Below are 16 crystals of three elements with their band gaps. The values come from calculations with HSE06@PBE, run in GPAW. The structures come from an earlier relaxation with PBE. Note on the mean atomic mass: it is taken from the formula. It was not calculated.

| crystal | structure | mean atomic mass (u) | band gap (eV) |
|---|---|---|---|
| Zr5SiN8 | F-43m | 42.59 | 1.9 |
| GaAlN2 | Pca2_1 | 31.18 | 4.1 |
| GaIn3P4 | Cm | 67.26 | 1.1 |
| ZrHf2O6 | Immm | 60.47 | 5.4 |
| Ag2GeS3 | Cmc2_1 | 64.09 | 1.4 |
| Al3SbAs2 | I-4m2 | 58.76 | 1.7 |
| Al3BN4 | P-43m | 18.47 | 4.7 |
| Y2Si2O7 | C2/m | 31.45 | 6.6 |
| Al5As4P | Imm2 | 46.56 | 2.1 |
| YTaO4 | I-4m2 | 55.64 | 4.3 |
| KNbO3 | Amm2 | 36.00 | 4.0 |
| ZnCdO2 | Pmn2_1 | 52.45 | 1.5 |
| MgSiO3 | R-3 | 20.08 | 7.7 |
| ZrHfS4 | Pmmn | 66.33 | 1.8 |
| YAlO3 | Pnma | 32.78 | 7.6 |
| HfPbO3 | Pbam | 86.74 | 3.8 |

The mean atomic mass and the band gap tend to move in opposite directions. A higher mean atomic mass mostly goes with a smaller band gap. Compare ZrHf2O6 and Zr5SiN8. ZrHf2O6 has a higher mean atomic mass, 60.47 u against 42.59 u. Yet its band gap is larger, 5.4 eV against 1.9 eV. Split the table into the 3 crystals that contain yttrium and the rest. The mean band gap is 6.2 eV for the first group and 3.2 eV for the second.